# Table of shear modulus, mean nearest-neighbour distance and Poisson's ratio for crystals of space group P4/mmm

Listed are 10 crystals of space group P4/mmm. For each, shear modulus, mean nearest-neighbour distance and Poisson's ratio were calculated with SevenNet-0, using SevenNet.

| crystal | shear modulus (GPa) | mean nearest-neighbour distance (Å) | Poisson's ratio |
|---|---|---|---|
| WTeO6 | 115.7 | 1.92 | 0.23 |
| KSrNb2O6 | 83.5 | 2.20 | 0.29 |
| Ba2SnPbO6 | 69.0 | 2.29 | 0.24 |
| MnAl2Ru | 57.2 | 2.59 | 0.27 |
| Ca2MgAsN | 39.9 | 2.45 | 0.27 |
| TiAl2Cu | 39.4 | 2.73 | 0.35 |
| CoSiGe | 22.5 | 2.37 | 0.42 |
| SnPb3Se4 | 18.5 | 3.07 | 0.31 |
| LiErAg2 | 18.3 | 3.02 | 0.34 |
| NaInS | 9.1 | 2.71 | 0.28 |

Crystals with a larger mean nearest-neighbour distance tend to have a lower shear modulus. MnAl2Ru departs from the tendency relative to CoSiGe: mean nearest-neighbour distance 2.59 Å against 2.37 Å, shear modulus 57.2 GPa against 22.5 GPa. Its shear modulus is thus higher although its mean nearest-neighbour distance is larger. The 3 crystals that contain oxygen have a mean shear modulus of 89.4 GPa. For the others, the mean is 29.3 GPa. Shear modulus ranges from 9.1 GPa for NaInS to 115.7 GPa for WTeO6.